Table of density and lattice parameter a for crystals with the rock-salt structure that contain nitrogen

This entry collects density and lattice parameter a for 7 crystals with the rock-salt structure that contain nitrogen. The values come from PBE+D3(BJ) calculations carried out in VASP. Unlike the other columns, the mean atomic mass is fixed by the formula and was not calculated.

| crystal | density (g/cm³) | mean atomic mass (u) | a (Å) |
|---|---|---|---|
| TaN | 15.31 | 97 | 4.389 |
| HfN | 14.01 | 96 | 4.503 |
| ZrN | 7.37 | 53 | 4.560 |
| YN | 5.93 | 51 | 4.866 |
| GaN | 7.31 | 42 | 4.238 |
| TiN | 5.52 | 31 | 4.207 |
| AlN | 4.15 | 20 | 4.033 |

Of the crystals listed, TaN has the highest density (15.31 g/cm³) and AlN the lowest (4.15 g/cm³). The mean atomic mass and the density tend to go up and down together across the table. Compare GaN and YN: the density is higher for GaN (7.31 g/cm³ as opposed to 5.93 g/cm³), yet the mean atomic mass of GaN is lower, at 42 u against 51 u. Density is mean atomic mass over volume per atom. For YN the volume per atom is 14.40 Å³ and for GaN it is 9.51 Å³, and this difference outweighs the heavier atoms of YN, which is why YN is the less dense of the pair.